Films that contain bromine and their minimum direct gap and ionisation energy

Let's start with the table. It has 9 films that contain bromine, and the minimum direct gap and ionisation energy for each come from calculations with LDA in GPAW.

| crystal | crystal structure | film | minimum direct gap (eV) | ionisation energy (eV) |
|---|---|---|---|---|
| LiBr(001) | rock salt | 10.8 Å | 5.0 | 6.73 |
| BaSrCuBrO2(11-20) | R3m | 8.2 Å | 1.6 | 3.32 |
| Zn2AsBr(11-20) | R3m | 10.1 Å | 0.7 | 5.17 |
| K2BrCl(10-10) | R-3m | 7.6 Å | 2.6 | 5.19 |
| Na4Br2O(001) | I4/mmm | 21.8 Å | 2.1 | 4.49 |
| Na2BrCl(11-20) | R-3m | 11.9 Å | 3.9 | 6.23 |
| RbBr(110) | CsCl type | 16.8 Å | 3.7 | 5.44 |
| CsPbBr3(100) | I4/mcm | 11.9 Å | 2.1 | 5.91 |
| Y3C2Br(11-20) | P-3m1 | 7.2 Å | 0.4 | 2.87 |

- For ionisation energy, the two ends are LiBr(001) at 6.73 eV and Y3C2Br(11-20) at 2.87 eV.
- There's a tendency here. Where the ionisation energy is higher, the minimum direct gap is usually larger as well.
- Not every crystal fits, though. CsPbBr3(100) has an ionisation energy of 5.91 eV against 5.19 eV for K2BrCl(10-10), but its minimum direct gap, at 2.1 eV, is smaller than the 2.6 eV of K2BrCl(10-10).
- So two crystals can match in ionisation energy and still differ in minimum direct gap: Zn2AsBr(11-20) and K2BrCl(10-10) have 5.17 eV and 5.19 eV, but 0.7 eV and 2.6 eV.